The following 16 crystals that contain tin were calculated with PBEsol, using GPAW 26.7.0. For each crystal the table shows the mean nearest-neighbour distance and density of states near the Fermi level.

| crystal | structure | mean nearest-neighbour distance (Å) | DOS within 0.2 eV of the Fermi level (states/eV per atom) |
|---|---|---|---|
| SnPb | P3m1 | 3.052 | 0.452 |
| Cd2AuSn | F-43m | 3.022 | 0.496 |
| Ti3Sn | Cu3Au type | 2.906 | 1.361 |
| ScNbSn4 | F222 | 2.905 | 0.405 |
| AgAu2Sn2 | I4_1/amd | 2.768 | 0.346 |
| SrTaSi2Sn2 | Amm2 | 2.753 | 0.527 |
| Cu2AgSn | Heusler | 2.709 | 0.219 |
| SiSn3Pb2 | Cm | 2.707 | 0.145 |
| Ge4SnPb3 | Pmm2 | 2.692 | 0.138 |
| NiAgAu2Sn4 | P2/m | 2.674 | 0.364 |
| HfSnSe4 | Cmmm | 2.636 | 0.183 |
| CoCuAuSn | P3m1 | 2.497 | 0.636 |
| V2GeSn | R3m | 2.406 | 0.916 |
| V2SiSnH2 | Pmm2 | 2.066 | 0.469 |
| Mn6ZnSnC2 | P4/mmm | 2.063 | 0.778 |
| SnC | Pnnm | 1.862 | 0.100 |

- SnPb has the largest mean nearest-neighbour distance in the table (3.052 Å), and SnC the smallest (1.862 Å).
- The mean nearest-neighbour distance and the density of states near the Fermi level do not appear to be related in any clear way for these crystals.
- Although the mean nearest-neighbour distance of Ti3Sn (2.906 Å) is close to that of ScNbSn4 (2.905 Å), their densities of states near the Fermi level differ clearly, at 1.361 states/eV per atom and 0.405 states/eV per atom.